# A computational survey of maximum shift of a host atom and outward shift of the neighbours in point defects in crystals that contain silicon

I calculated the maximum shift of a host atom and outward shift of the neighbours of 14 point defects in crystals that contain silicon with Tersoff in LAMMPS and list the results in the table below.

```
crystal,crystal structure,defect,max. shift of a host atom (Å),mean outward shift of neighbours (Å)
Si5C,I-4m2,"C vacancy, cell of 53 atoms",0.316,0.315
Si11Ge,Cm,"Si vacancy (site 11 of 11), cell of 35 atoms",0.239,0.210
Si3Ge,R3,"Ge vacancy (site 2 of 3), cell of 23 atoms",0.241,0.209
Si3Ge5,Pmm2,"Ge vacancy (next to 1 Ge and 3 Si), cell of 31 atoms",0.187,0.164
Si4Ge,R3m,"Si vacancy (site 3 of 8), cell of 29 atoms",0.245,0.147
Si15Ge,P3m1,"Si vacancy (site 12 of 15), cell of 47 atoms",0.255,0.140
SiGe6,R-3m,"Ge vacancy (site 2 of 6), cell of 55 atoms",0.121,0.090
Si5Ge7,Cm,"Ge vacancy (site 7 of 7), cell of 23 atoms",0.156,0.088
SiGe3,Imm2,"Ge vacancy (next to 2 Ge and 2 Si), cell of 31 atoms",0.631,-0.082
Si3C,Fmm2,"C vacancy, cell of 31 atoms",1.173,-0.170
SiO2,I-42d,"O vacancy, cell of 23 atoms",0.874,-0.307
SiGe,Pmc2_1,"Si vacancy (next to 2 Ge and 2 Si), cell of 23 atoms",1.819,-0.506
Si3Ge2,C2/m,"Si vacancy (site 2 of 3), cell of 29 atoms",2.422,-0.587
SiGe2,Pmn2_1,"Ge vacancy (next to 4 Si), cell of 23 atoms",2.598,-0.671
```

As a rule, though not without exceptions, the crystals with a larger outward shift of the neighbours are those whose maximum shift of a host atom is smaller. Compare the C vacancy in Si5C and the Ge vacancy in SiGe6. The outward shift of the neighbours of the C vacancy in Si5C is larger (0.315 Å against 0.090 Å), but its maximum shift of a host atom is larger (0.316 Å against 0.121 Å), contrary to the tendency. I find the largest maximum shift of a host atom for the Ge vacancy in SiGe2 and the smallest for the Ge vacancy in SiGe6, at 2.598 Å and 0.121 Å respectively.